We calculated the band gaps of 7 crystals that contain barium with LAK, using VASP, and collect the results in the table below. All calculations were performed on structures that had previously been relaxed with r2SCAN. The mean atomic mass listed in the table is not a calculated quantity but follows directly from the chemical formula.

```
crystal     structure  mean atomic mass (u)  band gap (eV)
BaCd2P2         P-3m1                 84.82          1.534
BaSrZr2O6        Amm2                 50.34          3.948
BaTiS3       P6_3/mmc                 56.28          0.000
BaMgTe2O7        Ama2                 48.08          2.974
BaCaZrTiO6       P4mm                 41.25          2.185
Ba2TaSbO6      P4/mmm                 67.34          0.000
BaPtGe          P2_13                135.01          0.000
```

For the majority of entries, a crystal whose band gap is larger than that of another has a lower mean atomic mass. Comparing BaCd2P2 and BaTiS3 shows a deviation from this behaviour, since BaCd2P2 combines a larger band gap (1.534 eV against 0.000 eV) with a mean atomic mass that is higher (84.82 u against 56.28 u).

The same kind of exception also holds for BaSrZr2O6 and BaCaZrTiO6, where the band gap of BaSrZr2O6 (3.948 eV) is larger than that of BaCaZrTiO6 (2.185 eV), although the mean atomic mass of BaSrZr2O6 (50.34 u) is higher than the 41.25 u of BaCaZrTiO6. Separating the 4 crystals that contain oxygen from the rest gives mean values of the band gap of 2.277 eV and 0.511 eV, respectively.